**Calculated values: volume per atom and density of crystals with the zinc-blende structure**

The following 15 crystals with the zinc-blende structure are shown with volume per atom and density. The calculations used PBE+D4 and were run in the unnamed plane-wave code. The mean atomic mass is not a calculated result. It follows from the formula.

```
crystal  volume per atom (Å³)  density (g/cm³)  mean atomic mass (u)
InSb                     35.0              5.6                118.29
CdSe                     28.6              5.6                 95.69
InAs                     28.5              5.5                 94.87
CuI                      26.6              5.9                 95.22
InP                      25.6              4.7                 72.90
AlAs                     22.7              3.7                 50.95
GaAs                     22.7              5.3                 72.32
MgS                      22.4              2.1                 28.18
GaP                      20.1              4.2                 50.35
GdO                      19.2              7.5                 86.62
BeSe                     16.8              4.3                 43.99
BeS                      14.1              2.4                 20.54
BP                       11.4              3.0                 20.89
AlN                      10.4              3.3                 20.49
BN                        5.9              3.5                 12.41
```

In general, the higher the density, the higher the mean atomic mass. Compare BN and MgS. The density is higher for BN (3.5 g/cm³) than for MgS (2.1 g/cm³). The mean atomic mass is lower for BN (12.41 u) than for MgS (28.18 u). The lower density of MgS comes from the room its atoms take. Its volume per atom is 22.4 Å³, against 5.9 Å³ for BN. This outweighs the heavier atoms of MgS. Density is mean atomic mass divided by volume per atom. Along AlAs 3.7 g/cm³, GaAs 5.3 g/cm³, InAs 5.5 g/cm³, one element is replaced by the next one down its group. The density goes up each time. GdO has the highest density in the table, 7.5 g/cm³. MgS has the lowest density, 2.1 g/cm³.